For 11 selenium-doped crystals, the table gives the gap between filled and empty levels and distance to the site's neighbours as calculated with r2SCAN+D3(BJ). The calculations were run in the unnamed plane-wave code.

\begin{tabular}{lrrrr}
\hline
crystal & crystal structure & defect & gap between filled and empty levels (eV) & mean distance to neighbours (Å) \\
\hline
GeN2 & Pa-3 & Se-doped, cell of 24 atoms & 0.00 & 1.7719 \\
GaB5As6 & Cm & Se-doped, cell of 36 atoms & 0.00 & 2.1355 \\
SrRu2O6 & P-31m & Se-doped, cell of 27 atoms & 0.00 & 2.3884 \\
SiS2 & CdI2 type & Se-doped, cell of 54 atoms & 1.60 & 2.4172 \\
LiNbO3 & R3c & Se-doped, cell of 40 atoms & 1.96 & 2.4392 \\
ScAlGa2In2N6 & Cm & Se-doped, cell of 36 atoms & 0.00 & 2.5375 \\
HfNb3O6 & R-3 & Se-doped, cell of 40 atoms & 1.09 & 2.5456 \\
ZrHfTiS6 & P3m1 & Se-doped, cell of 36 atoms & 0.69 & 2.5834 \\
GaIn4SbP4 & R3m & Se-doped, cell of 30 atoms & 0.00 & 2.6829 \\
InSbTe2S & R3m & Se-doped, cell of 35 atoms & 0.50 & 2.7888 \\
Bi2Te3 & R-3m & Se-doped, cell of 35 atoms & 0.66 & 3.1584 \\
\hline
\end{tabular}

If only the 3 crystals that contain gallium are considered, the mean gap between filled and empty levels is 0.00 eV. The remaining crystals give a mean of 0.81 eV. In this table, the gap between filled and empty levels and the distance to the site's neighbours show no clear relation to each other.